# Computed density and volume per atom for crystals of space group Pmma that contain oxygen

For this table we took 9 crystals of space group Pmma that contain oxygen and ran PET-OMat-S calculations in UPET 0.3.1 to get their density and volume per atom. Mean atomic mass was taken straight from the formula rather than from the calculations.

| crystal | mean atomic mass (u) | density (g/cm³) | volume per atom (Å³) |
|---|---|---|---|
| TaWO5 | 64 | 8.2 | 12.84 |
| HfWO5 | 63 | 8.1 | 13.03 |
| WMoO6 | 47 | 5.4 | 14.32 |
| VWO5 | 45 | 6.4 | 11.72 |
| WSiO5 | 42 | 5.8 | 11.91 |
| TeSeO6 | 38 | 4.5 | 13.84 |
| CrSeO6 | 28 | 3.0 | 15.94 |
| SiGeO4 | 27 | 2.4 | 19.16 |
| TiSiO4 | 23 | 1.9 | 20.81 |

- On the whole, volume per atom and density pulled in opposite directions here. Where the volume per atom was larger, the density was mostly lower.
- An exception we marked was TaWO5. Its volume per atom of 12.84 Å³ was larger than the 11.72 Å³ of VWO5, but its density of 8.2 g/cm³ came out higher than the 6.4 g/cm³ of VWO5.
- We saw that TaWO5 was denser than VWO5 despite the larger volume per atom. Its atoms were simply heavier on average, at 64 u versus 45 u.
- The largest volume per atom in the table belonged to TiSiO4 (20.81 Å³), and the smallest volume per atom belonged to VWO5 (11.72 Å³).
- Averaged over the 5 crystals that contain tungsten, the volume per atom came to 12.76 Å³, and over the rest to 17.44 Å³.